Computed maximum atomic spin moments for a set of crystals that contain chlorine

This entry collects maximum atomic spin moments for 9 crystals that contain chlorine. The values come from LDA+U calculations carried out in FLEUR MaX-R8.1. All structures used here had previously been relaxed with rev-vdW-DF2. The mean atomic mass is not a calculated result but follows directly from the formula.

| crystal | max. spin moment of an atom (μB) | mean atomic mass (u) |
|---|---|---|
| MnCl2 (C2/m) | 4.615 | 42 |
| MnCl2 (fluorite) | 4.606 | 42 |
| MnCl2 (R-3m) | 4.599 | 42 |
| MnCdCl4 (C2/m) | 4.572 | 52 |
| MnCl2 (CdI2 type) | 4.561 | 42 |
| MnSnCl6 (R3) | 4.550 | 48 |
| CoCl2 (R-3m) | 2.642 | 43 |
| NiCl2 (R-3m) | 1.640 | 43 |
| NiICl (R3m) | 1.521 | 74 |

MnCl2 (C2/m) has the largest maximum atomic spin moment in the table, at 4.615 μB, while NiICl has the smallest, at 1.521 μB. Crystals with a higher mean atomic mass generally have a smaller maximum atomic spin moment, though not without exception. MnCdCl4 does not follow this pattern: its mean atomic mass is higher than that of CoCl2 (52 u against 43 u), yet its maximum atomic spin moment is larger (4.572 μB against 2.642 μB). Splitting the table, the 6 crystals that contain manganese give a mean maximum atomic spin moment of 4.584 μB, while the others give 1.934 μB.